Crystals of space group R-3c and their volume per atom, band gap and density

This table covers 6 crystals of space group R-3c. Their volume per atom, band gap and density were calculated with PBE using GPAW. Measured band gaps are usually larger than those calculated with PBE.

| crystal | volume per atom (Å³) | band gap (eV) | density (g/cm³) |
|---|---|---|---|
| GaBO3 | 9.011 | 3.6 | 4.737 |
| NaSr3SbO6 | 15.001 | 3.0 | 5.068 |
| Al2Se3 | 21.065 | 1.0 | 4.586 |
| CoCO3 | 9.546 | 0.5 | 4.138 |
| Ga2Se3 | 22.328 | 0.0 | 5.598 |
| In2Se3 | 26.584 | 0.0 | 5.828 |

Split by whether they contain selenium, the crystals give mean band gaps of 0.3 eV for the 3 that do and 2.4 eV for the others. The volume per atom and the band gap mostly move in opposite directions in this table. Compared with CoCO3, NaSr3SbO6 has a larger volume per atom, 15.001 Å³ against 9.546 Å³. Even so, its band gap of 3.0 eV is larger than that of CoCO3, 0.5 eV.